The table below lists the net spin moment per atom, mean nearest-neighbour distance and band gap of 8 crystals that contain oxygen, all calculated with PBEsol in GPAW 26.7.0.

| crystal | net moment per atom (μB) | mean nearest-neighbour distance (Å) | band gap (eV) |
|---|---|---|---|
| BaCoO2 (P3_121) | 0.750 | 2.07 | 0.0 |
| Ba2MnTeO6 (Fm-3m) | 0.500 | 2.16 | 0.0 |
| Ba2FeHgO4 (P4/mmm) | 0.403 | 2.23 | 0.0 |
| SrFeCO2 (P4/mmm) | 0.338 | 2.06 | 0.0 |
| TiNbV2O8 (Cmm2) | 0.250 | 1.91 | 0.0 |
| TiNb2VO8 (Pmmm) | 0.162 | 1.98 | 0.0 |
| CrCoO4 (Pnma) | 0.131 | 1.71 | 0.0 |
| HfIn2Cu2SnO8 (Imm2) | 0.025 | 2.05 | 0.0 |

There is a rough trend. A larger net spin moment per atom usually comes with a larger mean nearest-neighbour distance. This does not hold for BaCoO2 and Ba2FeHgO4, though: the net spin moment per atom of BaCoO2 is larger (0.750 μB compared with 0.403 μB), yet its mean nearest-neighbour distance is smaller than that of Ba2FeHgO4 (2.07 Å compared with 2.23 Å). A further exception: TiNbV2O8 has a larger net spin moment per atom than HfIn2Cu2SnO8 (0.250 μB and 0.025 μB), and still its mean nearest-neighbour distance of 1.91 Å is smaller than the 2.05 Å of HfIn2Cu2SnO8. Ba2FeHgO4 has the largest mean nearest-neighbour distance in the table at 2.23 Å, and CrCoO4 the smallest at 1.71 Å.